This table contains calculated mean nearest-neighbour distance and formation energy for 12 crystals that contain germanium. Method: MACE-MPA-0+D3(BJ). Program: MACE 0.3.16.

```
crystal           mean nearest-neighbour distance (Å)  formation energy (eV/atom)
Mg6SiGeSn (Imm2)                               2.7413                     -0.1919
NiPtRu2Ge4 (Pm)                                2.4329                     -0.4012
MgGeN2 (R-3m)                                  2.0907                     -0.5736
MgGeN2 (Pna2_1)                                1.9219                     -0.7548
Li2GeS3 (Cmc2_1)                               2.2596                     -1.0026
Ge2SnO6 (C222)                                 1.7686                     -1.6546
GeO2 (I-42d)                                   1.7648                     -1.8093
GeO2 (P3_121)                                  1.7588                     -1.8267
Mg2TiGeO6 (R3)                                 1.9067                     -2.7582
HfSi4GeO12 (C2)                                1.6531                     -2.8632
Sr2ZrGeO6 (Pmm2)                               2.0713                     -2.9552
Hf2SiGeO8 (I-4)                                1.7941                     -3.1195
```

Where the mean nearest-neighbour distance is larger, the formation energy is mostly higher as well. The tendency does not hold in every case. Compare Sr2ZrGeO6 and Ge2SnO6: the former has the larger mean nearest-neighbour distance (2.0713 Å against 1.7686 Å), but its formation energy is lower (-2.9552 eV/atom against -1.6546 eV/atom).

Calculations of this kind do not show whether all of these crystals can be made. Some exist only on paper.